## Shear modulus, volume per atom and elastic constant C12 of crystals that contain iodine

The following table collects the shear modulus, volume per atom and elastic constant C12 for 13 crystals that contain iodine. Every entry comes from a calculation with PBEsol in VASP 6.6.1.

| crystal | shear modulus (GPa) | volume per atom (Å³) | C12 (GPa) |
|---|---|---|---|
| RbI (rock salt) | 5 | 48.6 | 2.9 |
| K2PtI4 (P4/mmm) | 5 | 41.0 | 3.5 |
| TlPbI3 (cubic perovskite) | 6 | 46.9 | 4.0 |
| CsRbPtI6 (F-43m) | 6 | 39.2 | 9.3 |
| Ca2SbI (P3m1) | 5 | 37.7 | 17.0 |
| Sr2PI (R-3m) | 20 | 33.4 | 18.0 |
| Na3IO (Pm-3m) | 22 | 20.4 | 18.1 |
| Li2CuI3 (P-3m1) | 14 | 24.4 | 25.1 |
| Zn2AsI (R3m) | 13 | 26.8 | 36.8 |
| MgZnAsI (P3m1) | 9 | 29.4 | 37.4 |
| Li6PIO5 (F-43m) | 37 | 11.4 | 38.1 |
| Fe2AsI (P-6m2) | 17 | 17.6 | 49.0 |
| YTi2S4I (P4/mmm) | 31 | 24.5 | 63.7 |

The highest elastic constant C12 in the table belongs to YTi2S4I (63.7 GPa). The lowest belongs to RbI (2.9 GPa). As a rule, a larger volume per atom tends to come with a lower elastic constant C12 in this table, though not in every case. A departure from this is found for MgZnAsI and Na3IO. Although the volume per atom of MgZnAsI is larger (29.4 Å³ versus 20.4 Å³), its elastic constant C12 is higher (37.4 GPa versus 18.1 GPa). Li2CuI3 and YTi2S4I are close in volume per atom (24.4 Å³ and 24.5 Å³) and still differ clearly in elastic constant C12 (25.1 GPa and 63.7 GPa). If we pick out the 3 crystals that contain arsenic, their mean elastic constant C12 is 41.1 GPa, compared with 20.0 GPa for the remaining ones.

These calculations say nothing about whether each crystal can be made, and a few exist only on paper.